For 18 crystals that contain hafnium, the band gaps were calculated with HSE06@PBE using GPAW, and the results are collected in the table below. Structural relaxation was done beforehand, with PBE+D3(BJ). Unlike the other columns, the mean atomic mass was not calculated. It is fixed by the formula of each crystal.

```
crystal     structure  mean atomic mass (u)  band gap (eV)
ZrHfF8             P2                    42          8.471
Hf4SeS7          P3m1                    85          1.582
Hf2PtSnS8        P2/m                    77          1.505
ZrHfBr3Cl5         P1                    69          4.574
HfBrN            Pmmn                    91          3.330
Zr2Hf3Se10      P-3m1                   101          0.959
HfSn2Se6         C2/m                    99          0.682
ZrHf2Se6          R-3                   102          0.979
HfSn2S6         P-3m1                    68          1.926
ZrHfSn2S8        P3m1                    64          1.914
HfCl4            P2/c                    64          5.369
Hf3TeS5            R3                    91          1.386
HfO2        CdI2 type                    70          6.303
Hf2Sn2SeS7       P3m1                    75          1.285
ZrHfO4          P-3m1                    56          6.025
HfSn2Se5S          Cm                    94          0.789
ZrHfSe2S2        P3m1                    82          1.302
ZrHf3S8          P2/m                    74          1.691
```

Of the crystals in the table, ZrHfF8 has the largest band gap (8.471 eV) and HfSn2Se6 the smallest band gap (0.682 eV). On the whole, the mean atomic mass is lower where the band gap is larger. HfBrN and Hf2Sn2SeS7 go against this tendency. The band gap is larger for HfBrN (3.330 eV) than for Hf2Sn2SeS7 (1.285 eV), whereas the mean atomic mass of HfBrN, 91 u, is higher than that of Hf2Sn2SeS7, 75 u. The mean band gap is 1.083 eV among the 7 crystals that contain selenium and 3.863 eV among the remainder.

These results do not show whether each crystal can be made, and a number of them are purely hypothetical.